Crystals that contain hafnium: mean nearest-neighbour distance and density of states near the Fermi level

The table below lists 10 crystals that contain hafnium with their mean nearest-neighbour distance and density of states near the Fermi level. All values were calculated with HSEsol in the unnamed code.

| crystal | structure | mean nearest-neighbour distance (Å) | DOS within 0.2 eV of the Fermi level (states/eV per atom) |
|---|---|---|---|
| Hf2N | CdI2 type | 2.24 | 0.552 |
| Hf4CN2 | I-4m2 | 2.22 | 0.461 |
| Hf2AlSi2 | Immm | 2.54 | 0.340 |
| HfTaMoC3 | Imm2 | 2.20 | 0.310 |
| Hf2S | P6_3/mmc | 2.60 | 0.309 |
| HfTaVC3 | Imm2 | 2.16 | 0.287 |
| HfTaWC3 | Imm2 | 2.20 | 0.271 |
| HfTaNbC3 | Imm2 | 2.23 | 0.237 |
| Hf2GaC | P6_3/mmc | 2.42 | 0.213 |
| Hf2CN | Pnnm | 2.27 | 0.193 |

We do not see any clear link between mean nearest-neighbour distance and density of states near the Fermi level for these crystals. Hf2S comes out on top in mean nearest-neighbour distance, at 2.60 Å, while HfTaVC3 sits at the bottom with 2.16 Å.